**Volume per atom and formation energy of crystals of space group Cm that contain phosphorus: calculated values**

The table lists the volume per atom and formation energy of 8 crystals of space group Cm that contain phosphorus, as calculated with MACE-MPA-0 in MACE. The mean atomic mass is included for reference and follows from the formula rather than from the calculations.

| crystal | volume per atom (Å³) | formation energy (eV/atom) | mean atomic mass (u) |
|---|---|---|---|
| In6AsP5 | 26.97 | -0.118 | 77 |
| In4Sb3P | 33.48 | -0.124 | 107 |
| Ga6AsP5 | 21.15 | -0.278 | 54 |
| Al6AsP5 | 21.43 | -0.314 | 33 |
| Al4Sb2AsP | 25.47 | -0.323 | 57 |
| Bi4P3Cl3 | 30.41 | -0.336 | 104 |
| Al4Ga2As5P | 23.13 | -0.456 | 54 |
| Al6SbAs3P2 | 23.26 | -0.463 | 48 |

Crystals with a larger volume per atom tend to have a higher mean atomic mass as well. An exception is found in Al6SbAs3P2 and Ga6AsP5: the volume per atom of Al6SbAs3P2 is larger (23.26 Å³ against 21.15 Å³), yet its mean atomic mass is lower (48 u against 54 u). The volume per atom ranges from 21.15 Å³ for Ga6AsP5 to 33.48 Å³ for In4Sb3P.

It is not shown by calculations of this kind whether all of these crystals can be made, and some of them exist only on paper.